### Calculated band gaps of crystals that contain lithium

This table gives calculated band gaps for 8 crystals that contain lithium. The calculations used revPBE+D3(BJ) and were run in Quantum ESPRESSO. The mean atomic mass comes straight from the formula, not from the calculations.

```json
[
  {"crystal": "BaLi", "structure": "CsCl type", "mean atomic mass (u)": 72.14, "band gap (eV)": 0.0},
  {"crystal": "LiBiO2", "structure": "P4mm", "mean atomic mass (u)": 61.98, "band gap (eV)": 1.5},
  {"crystal": "LiAlBr4", "structure": "P-4m2", "mean atomic mass (u)": 58.92, "band gap (eV)": 0.8},
  {"crystal": "Li3Au", "structure": "Fm-3m", "mean atomic mass (u)": 54.45, "band gap (eV)": 0.0},
  {"crystal": "LiAgO", "structure": "half-Heusler", "mean atomic mass (u)": 43.60, "band gap (eV)": 0.0},
  {"crystal": "LiAlCl4", "structure": "P-4m2", "mean atomic mass (u)": 29.29, "band gap (eV)": 1.9},
  {"crystal": "NaLiCl2", "structure": "P4/mmm", "mean atomic mass (u)": 25.21, "band gap (eV)": 6.0},
  {"crystal": "LiCl", "structure": "rock salt", "mean atomic mass (u)": 21.20, "band gap (eV)": 7.0}
]
```

Crystals that contain chlorine (3 of them) average 5.0 eV in band gap, against 0.5 eV for the remainder. The band gap mostly goes down as the mean atomic mass goes up. LiBiO2 and LiAgO go against this. LiBiO2 has the higher mean atomic mass (61.98 u against 43.60 u), yet its band gap is larger (1.5 eV against 0.0 eV). Expect revPBE+D3(BJ) band gaps to be on the small side compared with measured values.